# Maximum atomic spin moments across crystals of four elements

The values below are calculated with HSE06 in the unnamed plane-wave code and cover the maximum atomic spin moments of 8 crystals of four elements. All crystal structures are relaxed beforehand with PBE. The calculations do not produce the mean atomic mass, which follows from the chemical formula.

```
crystal	max. spin moment of an atom (μB)	mean atomic mass (u)
Cu2GeSnO6 (R3)	0.7	41
Zn4CdCuO6 (Cm)	0.8	44
V2In2S3O3 (C2)	1.5	48
Ti2TaVO8 (P1)	1.5	38
Zn2Co6BN (P4/mmm)	1.6	51
CsRbNi2Cl6 (P-6m2)	1.7	55
Li2TiCoO4 (P-1)	2.6	23
Fe14CoNiN4 (I4/mmm)	3.1	48
```

The maximum atomic spin moment and the mean atomic mass show no clear relation in this table. Crystals that contain cobalt, 3 in number, reach a mean maximum atomic spin moment of 2.4 μB, while the others reach 1.2 μB. With 3.1 μB, Fe14CoNiN4 tops the table in maximum atomic spin moment, and Cu2GeSnO6 comes last with 0.7 μB.